Overview of shear modulus and minimum optical phonon frequency in crystals of space group P2_1

Below are the shear modulus and minimum optical phonon frequency of 17 crystals of space group P2_1. All values come from PET-OMat-S calculations run in UPET 0.3.1.

```
crystal     shear modulus (GPa)  min. optical phonon at Γ (cm⁻¹)
Fe2SiGe                     108                              150
FeCoSiGe                     94                              148
CrMoSi2                      96                              143
CoRuSi2                      95                              140
Mn2SiGe                      97                              137
Al2CoRu                      68                              101
PdMoGe2                      52                               88
PdWGe2                       60                               87
CoReGe2                      73                               87
Ir2SiGe                      67                               85
CoIrGe2                      37                               80
CrWO6                        52                               50
Ni2TeCS2                     31                               49
Pd2Sb2PCl                    20                               39
Na5AlSe2S2                    7                               34
LiAgSe                        8                               20
ZnTl2Cl4                      4                               18
```

There is a positive tendency: where the shear modulus is higher, the minimum optical phonon frequency is usually higher. Mn2SiGe is an exception to this: its shear modulus is higher than that of FeCoSiGe (97 GPa against 94 GPa), yet its minimum optical phonon frequency is lower (137 cm⁻¹ against 148 cm⁻¹). At 150 cm⁻¹, the minimum optical phonon frequency of Fe2SiGe is the highest in the set. The minimum optical phonon frequency of ZnTl2Cl4, 18 cm⁻¹, is the lowest.